## Table of formation energy, density and volume per atom for crystals of two elements

Calculated values, N12 in VASP: formation energy, density and volume per atom for 10 crystals of two elements, one row per crystal. The mean atomic mass is fixed by the formula, so it is not part of the calculated results.

```
crystal          mean atomic mass (u)  formation energy (eV/atom)  density (g/cm³)  volume per atom (Å³)
Li2O (rutile)                      10                     -1.6903             1.78                  9.29
AlN (wurtzite)                     20                     -1.2663             3.37                 10.09
AlN (R3m)                          20                     -1.2524             3.37                 10.10
ZrO2 (fluorite)                    41                     -3.3751             6.37                 10.71
Ta6C5 (C2/m)                      104                     -0.7426            14.91                 11.60
Zr6C5 (C2/m)                       55                     -0.8501             6.68                 13.72
In2Co (I4/mcm)                     96                     -0.0870             8.89                 17.97
In2Rh (I4/mcm)                    111                     -0.3802             9.43                 19.53
GaAs (Pa-3)                        72                     -0.1932             5.82                 20.65
SnSb (Pmna)                       120                      0.0068             7.37                 27.08
```

SnSb has the largest volume per atom in the table (27.08 Å³), and Li2O has the smallest volume per atom (9.29 Å³). Where the formation energy is higher, the volume per atom is usually larger too. The rule is not strict. AlN (wurtzite) and ZrO2 do not fit the trend: formation energy -1.2663 eV/atom against -3.3751 eV/atom, yet volume per atom 10.09 Å³ against 10.71 Å³, so the volume per atom of AlN (wurtzite) is smaller.